Below are the Young's modulus, Poisson's ratio and Debye temperature of 14 crystals that contain germanium. They come from SevenNet-l3i5 calculations in SevenNet. The results do not establish that all these crystals can be prepared. A number of them are known only in theory.

```
crystal	structure	Young's modulus (GPa)	Poisson's ratio	elastic Debye temperature (K)
HfGeSn2O8	P2/m	237.89	0.29	522
ZrGeO4	Pc	212.96	0.31	564
Hf3Si2Ge2SnO16	C2	201.24	0.34	487
VSiGe	Fdd2	200.54	0.30	493
Si5GeSnC5	P3m1	196.12	0.30	600
Hf3Co3Si2Ge	P-6	160.30	0.35	324
Ca2Ge3O8	C2/m	146.48	0.31	511
Ir2SiGe	Pmn2_1	128.61	0.38	254
GeSn2N4	P2_1/m	109.07	0.35	361
Pd4Si3Ge	Pm	90.36	0.40	275
LuYMgGe2	Cmmm	88.38	0.30	271
CaMgGe	half-Heusler	68.07	0.26	340
Cu2AgGe	Pm	50.55	0.42	198
ZnCu2GeTe3Se	P1	50.04	0.34	203
```

In most cases, a higher Young's modulus goes with a higher Debye temperature. Compare Ir2SiGe with CaMgGe. The Young's modulus of Ir2SiGe is higher, at 128.61 GPa against 68.07 GPa. But its Debye temperature is lower, at 254 K against 340 K. HfGeSn2O8 and Si5GeSnC5 also break the trend. HfGeSn2O8 has the higher Young's modulus (237.89 GPa vs. 196.12 GPa), yet its Debye temperature is lower than that of Si5GeSnC5 (522 K vs. 600 K). The Young's modulus is highest for HfGeSn2O8, at 237.89 GPa, and lowest for ZnCu2GeTe3Se, at 50.04 GPa.